Here we compare 12 crystals that contain silicon by their minimum direct gaps. The values are not measured but calculated, with SCAN in VASP. All structures had first been relaxed with r2SCAN, and the calculations were then done on them. The mean atomic mass is not a result of the calculations. It follows directly from the chemical formula.

```
crystal    structure  mean atomic mass (u)  minimum direct gap (eV)
Si3Sn           Fmm2                    51                      0.5
Si7Sn             Cm                    39                      0.6
MoSi2         P6_222                    51                      0.7
Si3Sn           C2/m                    51                      0.8
Si3Ge           Pmma                    39                      0.9
Si2GePbO8       P3m1                    39                      1.3
HfSi2GeO8       Pmmm                    36                      2.2
Si3SnO8         P2/m                    28                      3.8
SiC         wurtzite                    20                      4.5
ZrSiGeO6          P2                    32                      5.2
Y2Si2O7         C2/m                    31                      5.4
SiO2          P6_222                    20                      6.4
```

The minimum direct gap ranges from 0.5 eV for Si3Sn (Fmm2) to 6.4 eV for SiO2. By and large, the minimum direct gap falls as the mean atomic mass rises in this table, so that a higher mean atomic mass usually means a smaller minimum direct gap. The tendency has exceptions. One is Si3Sn (C2/m), which has a higher mean atomic mass than Si7Sn (51 u against 39 u) but a minimum direct gap of 0.8 eV, larger than the 0.6 eV of Si7Sn.